# Point defects in crystals that contain strontium: density of states near the Fermi level, defect formation energy and outward shift of the neighbours

For 12 point defects in crystals that contain strontium, the density of states near the Fermi level, defect formation energy and outward shift of the neighbours were calculated with PBEsol, using the unnamed plane-wave code, and the results are collected in the table.

```
crystal	crystal structure	defect	DOS within 0.4 eV of the Fermi level (states/eV per atom)	defect formation energy (eV)	mean outward shift of neighbours (Å)
SrW2O6	C2/m	O vacancy (site 1 of 2), cell of 26 atoms	0.12	5.523	0.0
Sr3Zn4Sb4	Immm	Sb vacancy (6-fold site), cell of 32 atoms	0.30	-0.219	-0.7
SrCaCu2P2	P-3m1	Ca-on-Cu antisite, cell of 24 atoms	0.31	1.618	0.1
SrAuSi3	I4mm	Si vacancy (4-fold site), +0.75% biaxial strain in the (001) plane, cell of 24 atoms	0.32	0.749	0.1
BaSrRh4Ge4	C2/m	Ge vacancy (site 1 of 2), cell of 29 atoms	0.37	2.949	0.0
SrNiAgAs2	I-4m2	As-on-Ag antisite, +2% biaxial strain in the (001) plane, cell of 25 atoms	0.43	0.725	0.0
SrPtSb	P-6m2	Sb-on-Pt antisite, +0.75% biaxial strain in the (0001) plane, cell of 24 atoms	0.44	1.093	0.1
Sr2Fe2Se2OF2	I4/mmm	Fe vacancy, cell of 35 atoms	0.46	-0.111	0.2
SrCaZr2Al8	R3m	Al-on-Zr antisite (next to 12 Al, 1 Sr and 3 Zr), cell of 36 atoms	0.48	2.000	0.0
SrGa2NiPt	P4/nmm	Ni vacancy, cell of 29 atoms	0.50	0.533	-0.1
SrNi2Ge	P6_3/mmc	Sr vacancy, cell of 31 atoms	0.62	2.886	0.0
Sr2Ni2SiGe	Pmm2	Si vacancy, cell of 23 atoms	0.75	2.180	0.3
```

No crystal here exceeds the O vacancy in SrW2O6 in defect formation energy, which reaches 5.523 eV, and none falls below the Sb vacancy in Sr3Zn4Sb4, which comes to −0.219 eV. Between the outward shift of the neighbours and the defect formation energy, no consistent trend can be seen here.

In these calculations the defects carry no charge. The energies assume that atoms are exchanged with the pure elements.